For 10 crystals of space group Pmc2_1, the transverse speed of sound and bulk modulus were calculated with MACE-MPA-0, using MACE. The results are given in the following table.

| crystal | transverse speed of sound (km/s) | bulk modulus (GPa) |
|---|---|---|
| ScTaGa2Ag2 | 2.082 | 118 |
| CrRuAs2 | 2.620 | 109 |
| YNbO4 | 3.163 | 120 |
| ZrHfSiC | 3.032 | 156 |
| Ni2SiGe | 3.084 | 148 |
| Pt2SiGe | 2.027 | 167 |
| HfVO4 | 2.323 | 112 |
| NiRuGe2 | 2.834 | 137 |
| TaWSi2 | 2.572 | 216 |
| Pd2SiGe | 2.436 | 123 |

A plot of the bulk modulus against the transverse speed of sound for these crystals would show no clear trend. For the series Ni2SiGe 148 GPa, Pd2SiGe 123 GPa, Pt2SiGe 167 GPa, with one element changing down a group, the bulk modulus is not monotonic. The highest bulk modulus in the table is that of TaWSi2, at 216 GPa, and the lowest is that of CrRuAs2, at 109 GPa.